**Table of minimum direct gaps for crystals that contain chlorine**

Calculations with PBE0@PBE in GPAW 26.7.0 gave the minimum direct gaps shown here for 10 crystals that contain chlorine. The crystal structures were relaxed beforehand with PBE+D3(BJ). Mean atomic masses are taken from the formulas, not from the calculations.

<table>
<tr><th>crystal</th><th>structure</th><th>minimum direct gap (eV)</th><th>mean atomic mass (u)</th></tr>
<tr><td>BeCl2</td><td>Ibam</td><td>8.863</td><td>26.6</td></tr>
<tr><td>MgB2Cl8</td><td>P-3m1</td><td>5.735</td><td>30.0</td></tr>
<tr><td>Mg2BrCl3</td><td>P3m1</td><td>6.571</td><td>39.1</td></tr>
<tr><td>ZrNCl</td><td>Pmmn</td><td>3.789</td><td>46.9</td></tr>
<tr><td>CdCl2</td><td>CdI2 type</td><td>5.665</td><td>61.1</td></tr>
<tr><td>LiBiBr2Cl2</td><td>Cmmm</td><td>4.487</td><td>74.4</td></tr>
<tr><td>BiClO</td><td>P4/nmm</td><td>4.810</td><td>86.8</td></tr>
<tr><td>Re3S4Cl</td><td>P-1</td><td>2.631</td><td>90.3</td></tr>
<tr><td>NaAuICl</td><td>Pmm2</td><td>2.921</td><td>95.6</td></tr>
<tr><td>Ag4I3Cl</td><td>P3m1</td><td>2.829</td><td>106.0</td></tr>
</table>

Where the mean atomic mass is higher, the minimum direct gap is mostly smaller. The tendency does not hold in every case. Compare BiClO and ZrNCl: the former has the higher mean atomic mass (86.8 u against 46.9 u), but its minimum direct gap is larger (4.810 eV against 3.789 eV). Of all entries, BeCl2 has the largest minimum direct gap, 8.863 eV, and Re3S4Cl the smallest minimum direct gap, 2.631 eV.